**Results for crystals of space group P4mm: minimum direct gap and elastic constant C33**

Here you'll find 6 crystals of space group P4mm. For each, the minimum direct gap and elastic constant C33 were calculated with r2SCAN in the unnamed plane-wave code.

```
crystal,minimum direct gap (eV),C33 (GPa)
BaSnO2,1.67,35.00
CaSnO2,2.24,28.77
Ba2TiPbO6,1.95,165.64
La2AsClF2,0.60,109.13
HfTiPb2O6,3.34,120.80
GeSnO2,2.38,33.45
```

In this table, the minimum direct gap and the elastic constant C33 don't seem to be related in any clear way.